**Crystals that contain aluminium: degree of spin polarisation near the Fermi level and net spin moment per atom**

For 15 crystals that contain aluminium, degree of spin polarisation near the Fermi level and net spin moment per atom were calculated with rSCAN, using VASP 6.6.1. The results are collected below. All structures were taken from an earlier relaxation with PBE. Unlike the other values, the mean atomic mass comes directly from the formula.

```
crystal             degree of spin polarisation (%)  mean atomic mass (u)  net moment per atom (μB)
La2AlRuO6 (R-3)                                 100                  50.2                       0.1
Sc2AlRuO6 (R3)                                  100                  31.4                       0.1
Ti2AlRuO6 (R3)                                  100                  32.0                       0.1
La2AlNiO6 (R-3)                                 100                  45.9                       0.1
La2AlFeO6 (P4/mmm)                               44                  45.7                       0.5
Zr2TiAl (Heusler)                                30                  64.3                       0.6
Ta3Mn3Al2 (R3m)                                  28                  95.2                       0.8
PrAlSn (I4_1md)                                  70                  95.5                       0.8
Nb3Mn3Al2 (R3m)                                  17                  62.2                       0.8
Zr2MnAl (Heusler)                                18                  66.1                       1.0
MnAlGa2 (Heusler)                                39                  55.3                       1.0
MnAlAu2 (Heusler)                                33                 119.0                       1.0
MnAlPt2 (Heusler)                                17                 118.0                       1.1
Mn3AlC (Pm-3m)                                    7                  40.8                       1.5
Tb3Al (Cu3Au type)                                7                 125.9                       4.9
```

Crystals with larger net spin moments per atom mostly have lower degrees of spin polarisation near the Fermi level. Compare MnAlGa2 and Ta3Mn3Al2. With 1.0 μB, the net spin moment per atom of MnAlGa2 is larger than the 0.8 μB of Ta3Mn3Al2, yet its degree of spin polarisation near the Fermi level, 39 %, is higher than 28 %. Crystals that contain ruthenium, 3 in number, average 100 % in degree of spin polarisation near the Fermi level, compared with 34 % for the rest.